Calculations with PET-OMAD-S in UPET provided the maximum zone-centre phonon frequency without LO shift and transverse speed of sound of the 9 crystals of space group C2/c in the table. Unlike the other columns, the mean atomic mass was derived from the formula.

| crystal | max. phonon at Γ, no LO shift (cm⁻¹) | mean atomic mass (u) | transverse speed of sound (km/s) |
|---|---|---|---|
| AuSb4 | 141 | 137 | 1.299 |
| Hf4CN3 | 646 | 96 | 3.460 |
| K2Bi4S7 | 311 | 88 | 1.259 |
| AlInSe2 | 401 | 75 | 1.526 |
| Si5Sn3 | 464 | 62 | 2.768 |
| AlInS2 | 489 | 51 | 1.766 |
| LaNbO4 | 760 | 49 | 2.441 |
| Al5Cu6 | 351 | 47 | 2.379 |
| NbAlO4 | 760 | 31 | 4.245 |

A higher maximum zone-centre phonon frequency without LO shift is mostly accompanied by a higher transverse speed of sound in this table. Although the maximum zone-centre phonon frequency without LO shift of LaNbO4 (760 cm⁻¹) is higher than that of Hf4CN3 (646 cm⁻¹), the transverse speed of sound of LaNbO4 (2.441 km/s) is lower than that of Hf4CN3 (3.460 km/s).